**A table of lattice parameter c and volume per atom for crystals of space group P4/mbm that contain osmium**

Using PBE+U as implemented in VASP, we computed the lattice parameter c and volume per atom of 6 crystals of space group P4/mbm that contain osmium, and the table shows them side by side.

```
crystal       c (Å)  volume per atom (Å³)
Eu2Tl10Os3     6.78                  24.6
Eu2Ga10PtOs2   6.74                  18.0
Eu2Ga10RuOs2   6.65                  17.9
Eu2Ga10Os3     6.63                  17.8
Eu2Al10Os3     6.66                  17.7
Gd2Al2Ga8Os3   6.54                  17.3
```

Across the table, lattice parameters c run from 6.54 Å for Gd2Al2Ga8Os3 to 6.78 Å for Eu2Tl10Os3. A larger lattice parameter c generally goes with a larger volume per atom here, although individual crystals may not follow it. The rule does not hold for every pair. Eu2Al10Os3 has a larger lattice parameter c than Eu2Ga10RuOs2 (6.66 Å against 6.65 Å), yet a smaller volume per atom (17.7 Å³ against 17.9 Å³).